We calculated the effective electron mass and minimum direct gap for 9 crystals that contain sulfur and collected the results in the table below. The method was SCAN, and the program was VASP. We did not relax the structures in this step. They had already been relaxed with r2SCAN+rVV10. The mean atomic mass depended only on the formula, so it was not part of the calculated results. Calculations like these did not tell us whether all of these crystals can actually be made. Some of them exist only on paper.

```
crystal          electron mass (mₑ)  minimum direct gap (eV)  mean atomic mass (u)
ZrS2 (P6_3mc)                   0.7                    1.852                  51.8
GeSnTeS (R3m)                   0.2                    0.464                  87.8
PtSnS4 (P2/m)                   0.5                    1.695                  73.7
Ge8Te3Se4S (Pm)                 0.3                    0.772                  82.0
PtS2 (P6_3mc)                   0.3                    1.399                  86.4
ScGeSbS4 (R3m)                  1.0                    0.672                  52.5
WMo3Te5S3 (Cm)                  0.6                    0.847                 100.5
Pb8Te3Se4S (Pm)                 0.1                    0.494                 149.3
WMoS4 (P-6m2)                   0.6                    1.549                  68.0
```

Of all the crystals, ScGeSbS4 had the largest effective electron mass (1.0 mₑ), while Pb8Te3Se4S had the smallest (0.1 mₑ). As a rule, a larger effective electron mass went along with a lower mean atomic mass in this table. The rule was a tendency, and it had exceptions. Not all crystals followed this. Compared with Ge8Te3Se4S, WMo3Te5S3 had a larger effective electron mass, 0.6 mₑ against 0.3 mₑ, and still a higher mean atomic mass, 100.5 u against 82.0 u.